**Point defects in crystals that contain lead: distance to the site's neighbours and change in volume per atom**

This table records the distance to the site's neighbours and change in volume per atom calculated for 13 point defects in crystals that contain lead. GPAW was used with PBEsol throughout.

```
crystal    crystal structure                      defect  mean distance to neighbours (Å)  change in volume (%)
MgPb2                  P-6m2                      25% Au                             3.22                -1.304
SnPbTeSe                 R3m                      25% Sb                             3.09                -1.895
SnPb3Se4               Pm-3m                    12.5% Cl                             3.08                 0.441
Pb3SeS2                 P2/m  Bi-doped, cell of 24 atoms                             3.07                 1.015
PbSe               rock salt  Bi-doped, cell of 32 atoms                             2.99                -0.231
TlPbI3                  Cmcm                    8.33% Se                             2.92                -3.457
SnPbSeS                 Pmm2                       25% P                             2.90                -1.944
Pb4SeS3                 Pmmm   P-doped, cell of 32 atoms                             2.89                -1.444
CdPb3Se4                R-3m  Al-doped, cell of 32 atoms                             2.66                -1.808
GePb             zinc blende                    12.5% Al                             2.53                -3.906
PbF2                    Pnma                    12.5% In                             2.42                -0.984
TlPbPS4                 Pnma  Sn-doped, cell of 28 atoms                             2.40                 1.431
NbAlPb2O6             P4/mmm                     16.7% F                             1.99                 1.514
```

No clear relation between the change in volume per atom and the distance to the site's neighbours was seen in this table. The 7 crystals that contain selenium had a mean distance to the site's neighbours of 2.95 Å, the others one of 2.58 Å.